Each of the 18 films that contain germanium in this table comes with its electron affinity, band gap and ionisation energy, as calculated with HSE06@PBE in GPAW. For the geometry, an earlier relaxation with PBE was used.

| crystal | crystal structure | film | electron affinity (eV) | band gap (eV) | ionisation energy (eV) |
|---|---|---|---|---|---|
| HfGeO4(100) | Cmmm | 9.9 Å | 6.74 | 2.2 | 9.0 |
| GeSnO4(010) | Cmmm | 13.3 Å | 6.52 | 2.3 | 8.8 |
| GeO2(0001) | P3_121 | 7.7 Å | 5.42 | 4.2 | 9.6 |
| Ge2N2O(110) | Imm2 | 8.8 Å | 4.82 | 2.9 | 7.7 |
| Al4GeO8(001) | C2/m | 7.6 Å | 4.53 | 3.4 | 7.9 |
| MgGeP2(110) | I-42d | 6.2 Å | 4.51 | 1.3 | 5.8 |
| GeSe2(110) | I-42d | 8.6 Å | 4.36 | 2.4 | 6.8 |
| Ag2GeS3(010) | Cmc2_1 | 7.0 Å | 4.21 | 2.4 | 6.6 |
| Si3GeC2(110) | C222_1 | 9.1 Å | 3.92 | 1.0 | 4.9 |
| Ge5Te4S(010) | Cm | 4.2 Å | 3.76 | 1.2 | 5.0 |
| SiGeO4(010) | P2_12_12 | 9.4 Å | 3.75 | 5.0 | 8.7 |
| Si7Ge(010) | Cmm2 | 14.2 Å, H-capped | 3.69 | 1.1 | 4.7 |
| GeSnN2(010) | Ima2 | 3.9 Å | 3.62 | 1.9 | 5.5 |
| GeSnTeS(010) | Cm | 4.2 Å | 3.57 | 1.7 | 5.3 |
| Si3Ge2(100) | C2/m | 5.7 Å, H-capped | 3.02 | 2.3 | 5.3 |
| Na2ZnGeO4(010) | C2/m | 7.6 Å | 2.75 | 3.0 | 5.7 |
| LiGeBO4(100) | I-4 | 4.6 Å | 2.70 | 5.6 | 8.3 |
| SiGe(11-20) | wurtzite | 5.9 Å, H-capped | 2.66 | 2.8 | 5.5 |

The band gap generally follows the ionisation energy. Crystals with a higher ionisation energy mostly show a larger band gap, even if not all of them do. Not every crystal fits. HfGeO4(100) has an ionisation energy of 9.0 eV and Na2ZnGeO4(010) one of 5.7 eV, so the ionisation energy of HfGeO4(100) is higher. Yet the band gap of HfGeO4(100) is smaller: 2.2 eV against 3.0 eV. The comparison of MgGeP2(110) with Si3Ge2(100) also goes against the trend. The ionisation energy of MgGeP2(110) is higher (5.8 eV versus 5.3 eV), while its band gap (1.3 eV) is smaller than that of Si3Ge2(100) (2.3 eV). On average, the band gap is 3.6 eV for the 8 crystals that contain oxygen and 1.8 eV for the others. GeSnO4(010) and SiGeO4(010) have nearly the same ionisation energy, 8.8 eV and 8.7 eV, but clearly different band gaps: 2.3 eV against 5.0 eV.